### Distance to the site's neighbours, change in volume per atom and substitution energy of lithium-doped crystals that contain oxygen

Listed below are 10 lithium-doped crystals that contain oxygen together with their distance to the site's neighbours, change in volume per atom and substitution energy. All values were obtained from MACE-MPA-0 calculations performed in MACE.

| crystal | crystal structure | defect | mean distance to neighbours (Å) | change in volume (%) | substitution energy (eV) |
|---|---|---|---|---|---|
| Na2Ta4O11 | R-3c | Li-doped, cell of 34 atoms | 2.571 | -0.008 | 0.01 |
| NaBiO3 | R-3 | Li-doped, cell of 30 atoms | 2.438 | -1.688 | -0.03 |
| CdO | rock salt | Li-doped, cell of 32 atoms | 2.385 | -1.530 | -0.72 |
| CaMg2S3O12 | P6_3/m | Li-doped, cell of 36 atoms | 2.188 | 0.971 | 2.44 |
| Mg3ZnO4 | Pm-3m | Li-doped, cell of 32 atoms | 2.182 | -0.638 | -0.84 |
| MgSiO3 | R-3 | Li-doped, cell of 40 atoms | 2.181 | 0.154 | 1.49 |
| CuO | P4_2/mmc | Li-doped, cell of 32 atoms | 2.042 | -0.550 | -2.08 |
| Mg2Zn3O5 | R3m | Li-doped, cell of 30 atoms | 2.021 | -0.430 | -0.17 |
| Zn2Al3GaO8 | R-3m | Li-doped, cell of 28 atoms | 1.994 | 0.268 | 0.32 |
| Ca2CuO3 | Immm | Li-doped, cell of 30 atoms | 1.988 | -0.565 | -1.71 |

In general, a higher substitution energy is accompanied by a larger change in volume per atom, with some exceptions. The tendency does not hold for Li-doped NaBiO3 and Li-doped CuO. Although the substitution energy of Li-doped NaBiO3 is higher (-0.03 eV compared with -2.08 eV), its change in volume per atom, -1.688 %, is smaller than that of Li-doped CuO, -0.550 %. For the 4 crystals that contain magnesium, the change in volume per atom averages 0.014 %. The other crystals average -0.679 %.

Only neutral defects are included, and the energies assume that atoms are exchanged with the pure elements.